Calculations with PBE, carried out in Quantum ESPRESSO 7.5, provided the maximum gap near the Fermi level and distance to the site's neighbours of the 17 indium-doped crystals given in the table.

\begin{tabular}{lrrrr}
\hline
crystal & crystal structure & defect & max. gap near the Fermi level (eV) & mean distance to neighbours (Å) \\
\hline
ZnHg2Te3 & C2 & In-doped, cell of 24 atoms & 0.2 & 2.9011 \\
WTe2 & – & In-doped, sheet, cell of 36 atoms & 0.2 & 2.9598 \\
ZnCdSe2 & R3m & In-doped, cell of 28 atoms & 0.4 & 2.7449 \\
ZnO & zinc blende & In-doped, cell of 32 atoms & 0.4 & 2.1024 \\
SiGe & zinc blende & In-doped, cell of 54 atoms & 0.4 & 2.5785 \\
SnO2 & Pa-3 & In-doped, cell of 24 atoms & 0.7 & 2.1917 \\
CdPtF6 & R-3 & In-doped, cell of 32 atoms & 1.0 & 2.1327 \\
HfGeSn2N4 & Cm & In-doped, cell of 32 atoms & 1.4 & 2.1523 \\
Li4ZnH3N3 & Imm2 & In-doped, cell of 44 atoms & 1.5 & 2.2395 \\
Al4GaP5 & R3m & In-doped, cell of 30 atoms & 1.5 & 2.5360 \\
Ge2SiN4 & Cc & In-doped, cell of 28 atoms & 2.0 & 2.0945 \\
ZnGa2O4 & spinel & In-doped, cell of 28 atoms & 2.0 & 2.1583 \\
Ga2O3 & R-3c & In-doped, cell of 40 atoms & 2.2 & 2.1607 \\
LuNbSi2O8 & I-4m2 & In-doped, cell of 48 atoms & 3.2 & 1.9980 \\
AlN & zinc blende & In-doped, cell of 54 atoms & 3.2 & 2.1058 \\
ZrO2 & P4\_2/nmc & In-doped, cell of 24 atoms & 4.0 & 2.1280 \\
CaAlF5 & C2/c & In-doped, cell of 28 atoms & 5.9 & 2.0813 \\
\hline
\end{tabular}

Of the crystals listed, In-doped WTe2 has the largest distance to the site's neighbours (2.9598 Å) and In-doped LuNbSi2O8 the smallest distance to the site's neighbours (1.9980 Å). Where the maximum gap near the Fermi level is larger, the distance to the site's neighbours is mostly smaller. This trend is not followed by In-doped Ga2O3 and In-doped ZnO. For In-doped Ga2O3, the maximum gap near the Fermi level is 2.2 eV and the distance to the site's neighbours is 2.1607 Å, while for In-doped ZnO they are 0.4 eV and 2.1024 Å. Thus the maximum gap near the Fermi level of In-doped Ga2O3 is larger, but its distance to the site's neighbours is larger. The 6 crystals that contain oxygen have a mean distance to the site's neighbours of 2.1232 Å, whereas the mean for the remaining crystals is 2.4115 Å.